### A look at electron affinity and band gap in films that contain selenium

Here are 7 films that contain selenium, each with its electron affinity and band gap. The numbers come from calculations with HSE06, run in VASP 6.6.1. These calculations start from structures relaxed with PBEsol.

```
crystal            crystal structure    film  electron affinity (eV)  band gap (eV)
Mg2SeS(010)                     Pmmn  10.6 Å                   2.683          2.966
Cd3TeSeS(11-20)                 P3m1   4.3 Å                   3.289          2.891
Zn5TeSeS3(100)                  Imm2   3.9 Å                   2.804          2.775
ZnCdHgSe3(11-20)                P3m1   4.2 Å                   3.566          2.616
HgCdSe2(11-20)                  P3m1   8.7 Å                   4.232          1.934
Cd2HgTe2Se(11-20)               P3m1   9.0 Å                   3.922          1.806
ZrSe2(100)                    P2_1/c  19.2 Å                   5.058          0.914
```

There is a clear tendency here. The electron affinity is usually smaller when the band gap is larger. Compare Cd3TeSeS(11-20) with Zn5TeSeS3(100). The band gap is 2.891 eV for Cd3TeSeS(11-20) and 2.775 eV for Zn5TeSeS3(100). The electron affinity is 3.289 eV for Cd3TeSeS(11-20) and 2.804 eV for Zn5TeSeS3(100). So Cd3TeSeS(11-20) has the larger band gap but the larger electron affinity. At the top of the band gap scale sits Mg2SeS(010), with 2.966 eV. At the bottom sits ZrSe2(100), with 0.914 eV.